**Calculated density and mean nearest-neighbour distance for crystals of space group Cmm2 that contain tungsten**

For 9 crystals of space group Cmm2 that contain tungsten, density and mean nearest-neighbour distance were calculated with PET-OMat-S in UPET and are given in the table. Mean atomic masses were taken from the formulas and were not a result of the calculations.

| crystal | density (g/cm³) | mean atomic mass (u) | mean nearest-neighbour distance (Å) |
|---|---|---|---|
| WMoSi2Ge2 | 9.19 | 80.2 | 2.65 |
| TiW | 11.75 | 115.9 | 2.73 |
| Nb5W3 | 12.11 | 127.0 | 2.79 |
| TaNbWMo3 | 12.44 | 124.3 | 2.75 |
| Cr5W3 | 12.45 | 101.4 | 2.50 |
| W3Mo5 | 13.43 | 128.9 | 2.74 |
| MnW | 14.28 | 119.4 | 2.51 |
| TaAgW2 | 16.07 | 164.1 | 2.75 |
| TaW | 17.72 | 182.4 | 2.78 |

Of the crystals listed, Nb5W3 had the largest mean nearest-neighbour distance, 2.79 Å, and Cr5W3 the smallest mean nearest-neighbour distance, 2.50 Å. Where the mean atomic mass was higher, the mean nearest-neighbour distance was mostly larger too. TaAgW2 and Nb5W3 did not fit the tendency. TaAgW2 had the higher mean atomic mass, 164.1 u against 127.0 u, and still the smaller mean nearest-neighbour distance, 2.75 Å against 2.79 Å.